The ionisation energy and electron affinity shown here were obtained from PBEsol calculations in PySCF 2.15.1 for 6 sheets that contain sulfur. The atomic positions and cell shapes came from an earlier relaxation with PBE+D3(BJ).

```
crystal          form  ionisation energy (eV)  electron affinity (eV)
WS2      single layer                    5.62                     3.6
As2S3    single layer                    5.86                     3.9
MoS2         2 layers                    5.46                     4.3
MoSeS        2 layers                    5.71                     4.6
PtS2         3 layers                    5.22                     4.7
HfTiS4   single layer                    6.24                     5.9
```

No clear relation between ionisation energy and electron affinity could be seen in this table. HfTiS4 had the largest electron affinity of all the crystals, 5.9 eV, whereas the electron affinity of WS2 was the smallest, 3.6 eV.